This table covers 8 point defects in crystals that contain ruthenium. For each, it gives the density of states near the Fermi level and change in volume per atom, calculated with r2SCAN in the unnamed code.

| crystal | crystal structure | defect | DOS within 0.4 eV of the Fermi level (states/eV per atom) | change in volume (%) |
|---|---|---|---|---|
| Al2NiRu | Heusler | Ga-doped, cell of 32 atoms | 0.342 | 0.14 |
| BaRu2As2 | I4/mmm | Sb-doped, cell of 25 atoms | 0.373 | 1.60 |
| LaRu4P12 | Im-3 | Ni-doped, cell of 34 atoms | 0.134 | -0.60 |
| ThRu2B2 | Fddd | 12.5% Fe | 0.345 | -1.85 |
| Al4NiPtIrRu | Pmmm | Au-doped, cell of 32 atoms | 0.333 | 0.73 |
| TiRu | CsCl type | Nb-doped, cell of 32 atoms | 0.303 | 0.56 |
| YRu2Si2 | I4/mmm | Hf-doped, cell of 25 atoms | 0.422 | -1.72 |
| AlGa5Ru6 | Pmmm | 8.33% Cu | 0.601 | -0.15 |

The highest density of states near the Fermi level in the table belongs to AlGa5Ru6 with 8.33% Cu (0.601 states/eV per atom). The lowest density of states near the Fermi level belongs to Ni-doped LaRu4P12 (0.134 states/eV per atom). No clear trend connects the change in volume per atom with the density of states near the Fermi level in this set. The mean density of states near the Fermi level is 0.425 states/eV per atom among the 3 crystals that contain aluminium and 0.315 states/eV per atom among the remaining ones.